Below you will find 9 crystals of space group P4mm, together with their volume per atom and density. These numbers were calculated using SevenNet and SevenNet-l3i5. Only the mean atomic mass column was not calculated in this way: it is taken from the formula.

| crystal | mean atomic mass (u) | volume per atom (Å³) | density (g/cm³) |
|---|---|---|---|
| Mn2Cu2BiAs | 86.8 | 16.762 | 8.60 |
| KNbO3 | 36.0 | 13.661 | 4.38 |
| WTeO6 | 50.9 | 14.221 | 5.95 |
| Al2NiRu | 53.4 | 12.938 | 6.86 |
| AlAgPtIr | 130.5 | 15.488 | 14.00 |
| HfTiCuRu | 97.7 | 16.040 | 10.12 |
| WSO6 | 39.0 | 12.005 | 5.39 |
| WSeO6 | 44.9 | 13.573 | 5.49 |
| SrTiO3 | 36.7 | 12.356 | 4.93 |

Of the crystals in the table, Mn2Cu2BiAs has the largest volume per atom, at 16.762 Å³, and WSO6 has the smallest, at 12.005 Å³. As a rule, crystals with a higher mean atomic mass also have a larger volume per atom, though there are exceptions. Not every pair follows this. The volume per atom of Al2NiRu (12.938 Å³) is smaller than that of KNbO3 (13.661 Å³), even though Al2NiRu has a higher mean atomic mass, 53.4 u against 36.0 u. Splitting the table in two is useful here: the 5 crystals that contain oxygen average 13.163 Å³ in volume per atom, and the others average 15.307 Å³.